In this exercise we look at 11 crystals that contain aluminium. For each one, the electron mean free path at 300 K and minimum optical phonon frequency were calculated with PBEsol, using the unnamed plane-wave code.

| crystal | electron mean free path at 300 K (nm) | min. optical phonon at Γ (cm⁻¹) |
|---|---|---|
| Al4Ni3Pt (Cmmm) | 12.94 | 96 |
| ZrTa3Al2C2 (P3m1) | 8.23 | 65 |
| Al2CuRh (Heusler) | 9.16 | 135 |
| V2AlC (R3m) | 8.08 | 187 |
| TaAlNiCu (P4mm) | 5.34 | 138 |
| TiAlIrW (F-43m) | 2.74 | 123 |
| Al3CoAg (P3m1) | 23.70 | 147 |
| Al3NiCu2 (P4/mmm) | 19.12 | 122 |
| BaAl4 (I4/mmm) | 11.27 | 77 |
| AlGaAu (half-Heusler) | 14.20 | 159 |
| Al3NiRhIr (P4mm) | 21.66 | 106 |

If we sort the crystals by minimum optical phonon frequency, the electron mean free path at 300 K values come out in no recognisable order. Of all the crystals listed, Al3CoAg has the longest electron mean free path at 300 K, 23.70 nm, while TiAlIrW has the shortest, 2.74 nm. Keep in mind that some of these crystals exist only on paper, and calculations of this kind cannot tell us whether all of them can be made.